# Computed formation energy and volume per atom of crystals that contain selenium

We calculated formation energy and volume per atom for 13 crystals that contain selenium. The method was PET-OMAD-S, and the program was UPET.

```
crystal      structure  formation energy (eV/atom)  volume per atom (Å³)
Mg2SeS            P3m1                     -1.3138                  24.3
MgCdSeS     I2_12_12_1                     -0.9512                  25.3
Mg4Te3Se          P3m1                     -0.9105                  31.4
MgZn3Se2S2          C2                     -0.8791                  21.6
Zn6SeS5          P-4m2                     -0.7988                  19.7
ZnCd3Se2S2          Cm                     -0.6227                  24.9
Pb8TeSe7          C2/m                     -0.5053                  29.0
Pb4Te3Se          R-3m                     -0.4079                  32.1
PtTeSe           P-3m1                     -0.3788                  21.9
KSeCN             Pbcm                     -0.2946                  22.1
Zn5Te3Se2         C2/m                     -0.2562                  21.1
AlGeAsSe        P4/mmm                     -0.2495                  19.4
Hg5Se2S3            Cm                     -0.1897                  26.7
```

In these data, the formation energy does not follow the volume per atom in any clear way.

These results do not tell us whether every crystal here can be made. Some of them exist only on paper.